### Band gap, static permittivity and electronic permittivity of crystals of three elements

The values in the following table are band gap, static permittivity and electronic permittivity for 7 crystals of three elements, all computed with PBEsol in the unnamed code.

| crystal | structure | band gap (eV) | static relative permittivity | electronic relative permittivity |
|---|---|---|---|---|
| NbSbO4 | P2_1/c | 2.092 | 37 | 6.2 |
| Ca2NCl | R-3m | 2.242 | 14 | 4.7 |
| ZrHfO4 | I-4m2 | 4.034 | 15 | 4.3 |
| CdTiO3 | R-3 | 3.028 | 22 | 5.8 |
| HfGeO4 | I4_1/a | 4.208 | 18 | 4.8 |
| Ge2SiN4 | Cc | 2.564 | 11 | 5.4 |
| Sc4InN5 | I4/m | 0.924 | 43 | 10.0 |

Broadly, a larger band gap comes with a lower electronic permittivity in this table, although the pattern is not strict. The tendency does not hold for CdTiO3 and Ca2NCl. Although CdTiO3 has the larger band gap, 3.028 eV compared with 2.242 eV, its electronic permittivity of 5.8 is higher than the 4.7 of Ca2NCl. The mean band gap is 3.341 eV for the 4 crystals that contain oxygen and 1.910 eV for the rest. HfGeO4 has the largest band gap here, at 4.208 eV, and Sc4InN5 the smallest, at 0.924 eV. With PBEsol, calculated band gaps tend to come out smaller than the measured values.